### Volume per atom and maximum atomic spin moment of crystals of space group P-4m2 that contain oxygen

The volume per atom and maximum atomic spin moment given here for 10 crystals of space group P-4m2 that contain oxygen are results of PBE+U calculations carried out with VASP.

```
crystal      volume per atom (Å³)  max. spin moment of an atom (μB)
Ni9Cu3O16                   10.12                              2.02
Zn3CdNi8O16                 10.62                              1.50
CoNi11O16                   10.09                              3.01
Fe9Co3O16                   11.10                              4.28
MnCr8Co3O16                 10.96                              4.55
MnFe8Co3O16                 11.14                              4.48
MgAl8Co3O16                  9.76                              2.70
VZn3Fe8O16                  11.16                              4.30
Cr4Fe7CoO16                 11.14                              4.29
ZnCo11O16                    9.63                              2.65
```

A tendency is seen for the volume per atom to be larger in crystals whose maximum atomic spin moment is larger. MgAl8Co3O16 does not follow this tendency. Compared with Zn3CdNi8O16, it has the larger maximum atomic spin moment (2.70 μB against 1.50 μB), but the smaller volume per atom (9.76 Å³ against 10.62 Å³). VZn3Fe8O16 has the largest volume per atom of the table, 11.16 Å³, and ZnCo11O16 the smallest, 9.63 Å³.